Below are maximum shift of a host atom and outward shift of the neighbours of 14 point defects in crystals that contain gallium, calculated with PBE+D3(BJ) using GPAW.

| crystal | crystal structure | defect | max. shift of a host atom (Å) | mean outward shift of neighbours (Å) |
|---|---|---|---|---|
| Ga2In2SeS3 | P3m1 | Ga vacancy (site 2 of 2), cell of 31 atoms | 1.22 | -0.54 |
| Ga2In2TeSe3 | P3m1 | Se-on-Te antisite, cell of 32 atoms | 0.04 | -0.04 |
| GaInTeSe | P3m1 | Se-on-Te antisite (next to 3 Ga), cell of 32 atoms | 0.07 | -0.06 |
| Ga2In2Se3S | P3m1 | S-on-Se antisite (site 1 of 3), −0.5% biaxial strain in the (0001) plane, cell of 32 atoms | 0.02 | -0.02 |
| Ga4SeS3 | P3m1 | S vacancy (site 2 of 3), −2.4% biaxial strain in the (0001) plane, cell of 31 atoms | 0.20 | -0.20 |
| YGaSe3 | P3m1 | Y vacancy, cell of 34 atoms | 0.25 | -0.24 |
| GaS | P6_3/mmc | Ga-on-S antisite, +0.8% biaxial strain in the (0001) plane, cell of 32 atoms | 0.05 | -0.03 |
| Ga2TeSe | P-3m1 | Ga vacancy (next to 1 Ga and 3 Te), cell of 31 atoms | 1.39 | -0.29 |
| Ga4TeSe2S | P3m1 | Ga-on-S antisite, cell of 32 atoms | 0.14 | 0.08 |
| Ga3InTe2Se2 | P3m1 | Ga-on-Se antisite (site 2 of 2), cell of 32 atoms | 0.16 | -0.08 |
| Ga8Se7S | P3m1 | Ga vacancy (site 5 of 8), cell of 47 atoms | 1.19 | -0.63 |
| Ga4Se3S | Imm2 | Se vacancy (site 1 of 3), cell of 31 atoms | 0.49 | -0.09 |
| Ga4Te3Se | P3m1 | Ga-on-Te antisite (site 2 of 3), cell of 32 atoms | 0.06 | 0.00 |
| Ga4In4Se5S3 | Pm | Se-on-S antisite (next to 1 Ga and 2 In), cell of 32 atoms | 0.04 | 0.03 |

At 0.08 Å, the outward shift of the neighbours of the Ga-on-S antisite in Ga4TeSe2S is the largest here. The outward shift of the neighbours of the Ga vacancy in Ga8Se7S, -0.63 Å, is the smallest. Where the outward shift of the neighbours is larger, the maximum shift of a host atom is mostly smaller. Compare the Ga-on-S antisite in Ga4TeSe2S and the Se-on-Te antisite in Ga2In2TeSe3: the outward shift of the neighbours of the Ga-on-S antisite in Ga4TeSe2S is larger (0.08 Å against -0.04 Å), while its maximum shift of a host atom is larger (0.14 Å against 0.04 Å).